Band gaps of crystals of space group P3m1

We calculated the band gaps of 15 crystals of space group P3m1. The method was AM05, and the program was ABINIT. The atomic positions and cells had been relaxed with r2SCAN before these runs. Unlike the other columns, the mean atomic mass follows directly from the formula. Keep in mind that these calculations do not show whether every crystal can be made. Some exist only on paper.

```
crystal      mean atomic mass (u)  band gap (eV)
TiSiC2                       25.0           1.04
Al2Ga3InSb6                  92.4           0.00
AlIn5As2P4                   72.9           0.44
Al2Ga3InAs6                  69.0           0.32
Zr2Hf2CN3                    74.2           0.00
TiTaNbN3                     60.6           0.00
Al5InSb4As2                  73.9           0.31
Ga5InSb4As2                  91.7           0.00
HfTaNbN3                     82.4           0.00
HfSiC2                       57.6           1.22
ZrHfTiO6                     46.0           1.90
NbMoSiC                      57.2           0.00
Al2Ga3InP6                   47.0           1.01
TiTa7Al2C6                   90.0           0.00
ZrSiC2                       35.8           0.84
```

The band gap decreases steadily along Al2Ga3InP6 1.01 eV, Al2Ga3InAs6 0.32 eV, Al2Ga3InSb6 0.00 eV. Here one element goes down a group of the periodic table. The mean atomic mass and the band gap tend to move in opposite ways. A higher mean atomic mass usually comes with a smaller band gap. Among the departures from this tendency is AlIn5As2P4. Its mean atomic mass of 72.9 u exceeds the 57.2 u of NbMoSiC, whereas its band gap (0.44 eV) is larger than the 0.00 eV found for NbMoSiC. HfSiC2 and NbMoSiC are close in mean atomic mass, with 57.6 u and 57.2 u. In band gap they are far apart, at 1.22 eV and 0.00 eV. Split the table in two. The 3 crystals that contain niobium have a mean band gap of 0.00 eV. The remaining ones average 0.59 eV.